**Table: substitution energy and maximum gap near the Fermi level of bismuth-doped crystals**

The table below gives the substitution energy and maximum gap near the Fermi level of 13 bismuth-doped crystals, all calculated with r2SCAN+D3(BJ) in the unnamed plane-wave code.

```
crystal,crystal structure,defect,substitution energy (eV),max. gap near the Fermi level (eV)
Mg3Zn2O5,R-3m,"Bi-doped, cell of 70 atoms",5.278,2.7
CuInS2,I-42d,"Bi-doped, cell of 32 atoms",2.429,0.4
Mg2InSbN4,Pmn2_1,"Bi-doped, cell of 32 atoms",2.025,1.3
Sb2Te2Se,R-3m,"Bi-doped, cell of 35 atoms",-0.365,0.2
SiB3,Imma,"Bi-doped, cell of 64 atoms",2.855,1.4
As2S3,P2_1/c,"Bi-doped, cell of 40 atoms",-0.309,2.0
Sb2S3,C2/m,"Bi-doped, cell of 30 atoms",1.595,0.9
GeSe2,I-42d,"Bi-doped, cell of 48 atoms",1.271,1.0
LiNbO3,R3c,"Bi-doped, cell of 40 atoms",7.347,2.5
MgSe,rock salt,"Bi-doped, cell of 54 atoms",4.313,1.3
As2Te3,R-3m,"Bi-doped, cell of 35 atoms",-0.523,0.4
Ga4Te3Se,P-3m1,"Bi-doped, cell of 48 atoms",1.526,0.5
SiS2,P2_1/c,"Bi-doped, cell of 36 atoms",2.857,2.3
```

On the whole, crystals with a higher substitution energy also have a larger maximum gap near the Fermi level, though not without exceptions. There are exceptions, such as Bi-doped CuInS2 compared with Bi-doped As2S3. The substitution energy is higher for Bi-doped CuInS2, at 2.429 eV rather than -0.309 eV, and yet the maximum gap near the Fermi level is smaller, at 0.4 eV rather than 2.0 eV. These are neutral defects, and the energies are for atoms swapped with the pure elements.